The following 6 crystals that contain platinum are listed with their maximum atomic spin moment and density of states at the Fermi level, as calculated in the unnamed plane-wave code with r2SCAN. The crystal structures were relaxed beforehand with PBEsol. Mean atomic mass is fixed by the formula and is not a calculated quantity.

\begin{tabular}{lrrr}
\hline
crystal & mean atomic mass (u) & max. spin moment of an atom (μB) & DOS at the Fermi level (states/eV per atom) \\
\hline
ZrCo2Pt2 (I4/mmm) & 120 & 1.957 & 0.579 \\
V2Pd3PtGe2 (Pm) & 95 & 1.718 & 0.656 \\
Co3Pt3Mo2 (Pmmm) & 119 & 1.485 & 0.986 \\
EuAlGa2Pt (Imm2) & 103 & 6.721 & 0.521 \\
EuAlPtGe2 (Imm2) & 104 & 6.739 & 0.430 \\
EuZn2AlPt (Imm2) & 101 & 6.731 & 0.631 \\
\hline
\end{tabular}

The density of states at the Fermi level of Co3Pt3Mo2, 0.986 states/eV per atom, is the highest in the table. That of EuAlPtGe2, 0.430 states/eV per atom, is the lowest. In most cases, the larger the maximum atomic spin moment, the lower the density of states at the Fermi level. The tendency does not hold for EuZn2AlPt and ZrCo2Pt2. Although the maximum atomic spin moment of EuZn2AlPt (6.731 μB) is larger than that of ZrCo2Pt2 (1.957 μB), its density of states at the Fermi level (0.631 states/eV per atom) is higher than that of ZrCo2Pt2 (0.579 states/eV per atom). The 3 crystals that contain europium have a mean density of states at the Fermi level of 0.527 states/eV per atom, the others one of 0.740 states/eV per atom. Calculations of this kind do not determine which crystals can be made. Some of those listed exist only on paper.